Table of lattice parameter b, volume per atom and formation energy for crystals of space group Pmmm that contain bromine

Below are 8 crystals of space group Pmmm that contain bromine with their lattice parameter b, volume per atom and formation energy. I computed every value in MACE at the MACE-MPA-0 level.

| crystal | b (Å) | volume per atom (Å³) | formation energy (eV/atom) |
|---|---|---|---|
| Y2PBrCl2 | 5.59 | 28.57 | -1.79 |
| KMgHBr2 | 4.01 | 23.91 | -1.26 |
| RbMgHBr2 | 4.11 | 25.15 | -1.25 |
| InSnBrO3 | 4.09 | 16.56 | -1.17 |
| NaMgHBr2 | 3.82 | 21.50 | -1.16 |
| CsSnI2Br | 5.77 | 45.56 | -1.16 |
| CaMgSnPBr3 | 5.75 | 28.41 | -1.14 |
| NaZnHBr2 | 3.79 | 20.34 | -0.85 |

Crystals with a larger volume per atom mostly have a larger lattice parameter b as well. This does not hold for NaMgHBr2 and InSnBrO3: NaMgHBr2 has the larger volume per atom of the two, 21.50 Å³ against 16.56 Å³, and still the smaller lattice parameter b, 3.82 Å against 4.09 Å.